**Table of phonon-limited resistivities at 300 K for crystals that contain carbon**

For 11 crystals that contain carbon, we calculated the phonon-limited resistivities at 300 K with r2SCAN in the unnamed code, and the results are collected below. The mean atomic mass is not a calculated result. It follows directly from the chemical formula.

```
crystal            mean atomic mass (u)  resistivity from phonons at 300 K (μΩ cm)
Zr2CN (P4/mmm)                       52                                      14.60
Zr2HfCN2 (P3m1)                      67                                      15.97
ZrHfC2 (P-6m2)                       73                                      16.35
TaW2CN2 (P-6m2)                      98                                      17.36
ZrTaC2 (R-3m)                        74                                      17.69
Ti2TaC2N (P-3m1)                     52                                      17.92
V2GaC (R3m)                          46                                      19.52
TaNb2CN2 (P-6m2)                     68                                      20.46
Ti2C (R-3m)                          36                                      29.82
GaMo2C (P6_3/mmc)                    68                                      32.20
W2C (P-31m)                         127                                      47.29
```

W2C has the highest phonon-limited resistivity at 300 K in the table, at 47.29 μΩ cm, while Zr2CN has the lowest phonon-limited resistivity at 300 K, at 14.60 μΩ cm. Knowing the mean atomic mass of a crystal in this table tells one little about its phonon-limited resistivity at 300 K.